The table lists the mean nearest-neighbour distance, degree of spin polarisation near the Fermi level, density and maximum atomic spin moment of 6 crystals of space group I-4m2, calculated with PBEsol in VASP.

```
crystal    mean nearest-neighbour distance (Å)  degree of spin polarisation (%)  density (g/cm³)  max. spin moment of an atom (μB)
SmIn2FeNi                                2.699                            65.05            8.070                              5.41
Li2FeCuO4                                1.945                            27.40            4.870                              2.79
MnMoB2                                   2.014                            24.13            7.811                              1.77
SrVNiAs2                                 2.567                            62.93            6.075                              1.09
LaCoPtSi2                                2.545                            15.54            8.894                              0.83
Mg2Cu3O5                                 1.943                            24.76            4.646                              0.29
```

Compared pair by pair, the crystal whose density is higher usually has the larger mean nearest-neighbour distance too. MnMoB2 and SrVNiAs2 run counter to this tendency. The density of MnMoB2 (7.811 g/cm³) exceeds that of SrVNiAs2 (6.075 g/cm³), whereas the mean nearest-neighbour distance of MnMoB2 (2.014 Å) is smaller than that of SrVNiAs2 (2.567 Å).